VASP was used to calculate minimum direct gap and effective electron mass at the TASK level for 10 crystals that contain aluminium, and the table reports the values obtained. Prior to these calculations, all structures were relaxed with r2SCAN. The mean atomic mass follows from the chemical formula and is therefore not an output of the calculations.

```
crystal	mean atomic mass (u)	minimum direct gap (eV)	electron mass (mₑ)
ZnAlCuSe3 (Cm)	65	1.864	0.187
AlGa5As2P4 (P3m1)	54	1.764	0.287
LiAlS2 (I-42d)	25	5.146	0.431
AlGaAg2O4 (P-3m1)	47	3.263	0.456
ScAl5N6 (P-4m2)	22	3.899	0.573
NaAlS2 (I-42d)	29	5.785	0.593
NaMg2AlTe4 (I-42m)	76	4.222	0.663
AlPSe4 (I-4)	62	2.602	0.722
LaAlO3 (R-3c)	43	5.260	0.792
BaTiAl2O6 (P4/mmm)	34	1.125	1.259
```

In this set of crystals, effective electron mass shows no clear dependence on minimum direct gap. Of the crystals in the table, 3 contain oxygen. Their mean effective electron mass is 0.836 mₑ, compared with 0.494 mₑ for the others. Effective electron mass ranges from 0.187 mₑ for ZnAlCuSe3 to 1.259 mₑ for BaTiAl2O6.